For 8 crystals of the CdI2 type that contain selenium, we calculated the density of states near the Fermi level and lattice parameter a with r2SCAN+rVV10, using VASP. The results are collected in the table that follows. One column is different in kind: the mean atomic mass is simply worked out from the formula of each crystal.

\begin{tabular}{lrrr}
\hline
crystal & mean atomic mass (u) & DOS within 0.2 eV of the Fermi level (states/eV per atom) & a (Å) \\
\hline
Se2C & 56.65 & 0.56 & 3.09 \\
TaSe2 & 112.96 & 0.52 & 3.49 \\
CrSe2 & 69.98 & 0.49 & 3.52 \\
NiSe2 & 72.21 & 0.45 & 3.55 \\
RuSe2 & 86.34 & 1.22 & 3.56 \\
GeSe2 & 76.86 & 0.12 & 3.60 \\
PtSe2 & 117.67 & 0.14 & 3.73 \\
PdSe2 & 88.12 & 0.38 & 3.75 \\
\hline
\end{tabular}

There is a general tendency in the table for a larger lattice parameter a to go along with a lower density of states near the Fermi level. The tendency does not hold everywhere. Compared with TaSe2, RuSe2 has a larger lattice parameter a (3.56 Å against 3.49 Å) but a higher density of states near the Fermi level (1.22 states/eV per atom against 0.52 states/eV per atom). NiSe2 and RuSe2 are a near match in lattice parameter a (3.55 Å and 3.56 Å) but not in density of states near the Fermi level, which is 0.45 states/eV per atom for NiSe2 and 1.22 states/eV per atom for RuSe2.